Here we give the maximum atomic spin moment and work function of 13 films with (110) faces. The values come from PBE calculations in SIESTA 5.4.2. Before these calculations, all structures had been relaxed with PBEsol.

| crystal | crystal structure | film | max. spin moment of an atom (μB) | work function (eV) |
|---|---|---|---|---|
| CoPt(110) | P4/mmm | 9.4 Å | 2.022 | 4.9 |
| Fe(110) | bcc | 9.8 Å | 2.607 | 4.6 |
| Fe3Si(110) | Fm-3m | 7.9 Å | 2.655 | 4.6 |
| FeCo(110) | CsCl type | 7.9 Å | 2.918 | 4.6 |
| MnCoNiPd(110) | Pmm2 | 6.3 Å | 3.961 | 4.5 |
| ZnFeNi2(110) | Pmmm | 8.1 Å | 2.873 | 4.5 |
| MnZn(110) | CsCl type | 10.4 Å | 3.582 | 4.4 |
| FeRu2Sn(110) | Heusler | 4.3 Å | 2.786 | 4.4 |
| Ti2ZnAl(110) | – | 9 Å, Al at the surface | 0.479 | 4.4 |
| Fe3Ni2(110) | C2/m | 11.2 Å | 2.894 | 4.3 |
| FeNi(110) | P4/mmm | 6.9 Å | 2.972 | 4.2 |
| TiCo2Sn(110) | Heusler | 6.4 Å | 0.321 | 4.0 |
| TiNi2W(110) | P4/mmm | 5.6 Å | 0.561 | 3.6 |

The maximum atomic spin moment ranges from 0.321 μB for TiCo2Sn(110) to 3.961 μB for MnCoNiPd(110). We see no clear link between the work function and the maximum atomic spin moment in these data. Group the crystals that contain titanium. There are 3 of them, with a mean maximum atomic spin moment of 0.454 μB. The others average 2.927 μB.